Listed below are the degree of spin polarisation near the Fermi level and net spin moment per atom of 17 crystals that contain ruthenium, as calculated with r2SCAN in VASP. All calculations start from structures relaxed beforehand with PBEsol. The mean atomic mass is taken from the formula of each crystal rather than from the calculations.

```
crystal     structure  degree of spin polarisation (%)  mean atomic mass (u)  net moment per atom (μB)
Co3Rh3Ru2        P3m1                            31.17                 85.96                      0.92
CoCuRu2          Pmm2                             4.15                 81.15                      0.62
VFeRu2        Heusler                            28.16                 77.23                      1.17
Co2NiRu2          R3m                            33.26                 75.74                      0.94
Co2Ni3Ru3       P-4m2                            16.29                 74.64                      0.88
FeRu2Si       Heusler                            76.87                 71.52                      1.02
GaFe2Ru       Heusler                            56.60                 70.62                      1.63
CoNiCuRu        F-43m                            37.50                 70.56                      1.09
CoNi2Ru          P3m1                            26.27                 69.35                      0.78
FeRuBi2O6      P4/mmm                            58.69                 67.09                      0.62
AlRuBi2O6        C2/m                            86.47                 64.20                      0.10
LiRu3Si2       P6/mmm                            21.92                 61.05                      0.40
Co3RuSi3Ge         R3                            56.57                 54.34                      0.15
La2ScRuO6      P4/mmm                            95.13                 51.98                      0.10
FeRuSb2O6          R3                            67.63                 49.64                      0.41
KLaRuSnO6       F-43m                            99.74                 49.38                      0.20
AlRuSb2O6        C2/m                            87.18                 46.76                      0.10
```

Crystals with a larger net spin moment per atom mostly have a higher mean atomic mass as well. CoNiCuRu and CoCuRu2 go against this tendency. With a net spin moment per atom of 1.09 μB, CoNiCuRu is above CoCuRu2 (0.62 μB), while the mean atomic mass of CoNiCuRu, 70.56 u, is lower than that of CoCuRu2, 81.15 u. The tendency also breaks down for GaFe2Ru and Co3Rh3Ru2. Although GaFe2Ru has a larger net spin moment per atom than Co3Rh3Ru2, 1.63 μB versus 0.92 μB, its mean atomic mass of 70.62 u is lower than the 85.96 u of Co3Rh3Ru2.